### Computed band gap and formation energy for crystals that contain oxygen

This table collects calculated band gap and formation energy for 10 crystals that contain oxygen, obtained with PBEsol in Quantum ESPRESSO. These results do not establish that every crystal listed can be synthesised. Some of the crystals are known only from calculations.

```
crystal             band gap (eV)  formation energy (eV/atom)
K2MgTiO4 (Pmm2)              0.54                      -2.264
SrZrFe2O6 (P4/mmm)           0.00                      -2.094
Sr2VSbO6 (Fm-3m)             0.00                      -2.378
Re2WMoO12 (P4mm)             0.00                      -1.908
Li5TaO5 (C2/m)               3.80                      -2.400
YScSi3N4O3 (Cmm2)            2.47                      -2.142
Mn4Fe4CO (Pmmm)              0.00                      -0.029
W2MoS8O (Cmmm)               0.00                      -0.114
Hf3TiO8 (Cmmm)               1.73                      -3.374
LiZr2BiO6 (C2/m)             2.55                      -2.526
```

A similar formation energy does not imply a similar band gap: Sr2VSbO6 and Li5TaO5 have formation energies of -2.378 eV/atom and -2.400 eV/atom but band gaps of 0.00 eV and 3.80 eV. Most crystals with a higher formation energy show a smaller band gap. Li5TaO5 has a higher formation energy than Hf3TiO8, -2.400 eV/atom against -3.374 eV/atom. Its band gap is nevertheless larger, 3.80 eV against 1.73 eV. Another exception concerns YScSi3N4O3 and Sr2VSbO6. The formation energy of YScSi3N4O3 is higher (-2.142 eV/atom against -2.378 eV/atom), but its band gap is larger (2.47 eV against 0.00 eV for Sr2VSbO6).